**Calculated density and mean nearest-neighbour distance for crystals that contain silicon**

This table covers 16 crystals that contain silicon. Its columns give the density and mean nearest-neighbour distance. The numbers come from PBE calculations run in VASP. A volume calculated with PBE is usually a bit larger than the measured one. The density is then a bit too low. Not every crystal here has been made. Some exist only on paper, and calculations of this kind cannot tell us which ones can be.

```
crystal    structure  density (g/cm³)  mean nearest-neighbour distance (Å)
Ca5Si3        I4/mcm             2.19                                2.927
Ti4Si3Ge        C2/m             4.81                                2.614
SiGeSn2         Pmm2             4.87                                2.586
Ti2WMoSi8       C222             5.99                                2.516
Si10Ge5Sn         P1             3.54                                2.399
NiPtSiGe      Pmn2_1            10.03                                2.393
Si2Ge           Imm2             3.33                                2.385
Si2Te3S           C2             4.01                                2.359
Si3C            Pmma             2.53                                2.118
ZrHfSiN3        P3m1             8.86                                2.092
Si5Sn2C3          Cm             4.19                                2.063
TiSiC2            Pm             3.51                                1.935
ZrSiO4         P-4m2             4.80                                1.884
Si2PbN4        I-42d             6.29                                1.813
SnSiO4      I4_1/amd             5.30                                1.724
SiC5N8           I-4             3.15                                1.382
```

Which crystal has the highest density? The answer is NiPtSiGe, with 10.03 g/cm³. The lowest density is found for Ca5Si3, with 2.19 g/cm³. Next, compare the mean nearest-neighbour distance with the density. In this table, the two show no clear relation. Take the 4 crystals that contain carbon. Their density averages 3.34 g/cm³. The other crystals average 5.33 g/cm³. Si3C and ZrHfSiN3 make an instructive pair. The mean nearest-neighbour distance is 2.118 Å for Si3C and 2.092 Å for ZrHfSiN3. The density, however, is 2.53 g/cm³ for Si3C and 8.86 g/cm³ for ZrHfSiN3.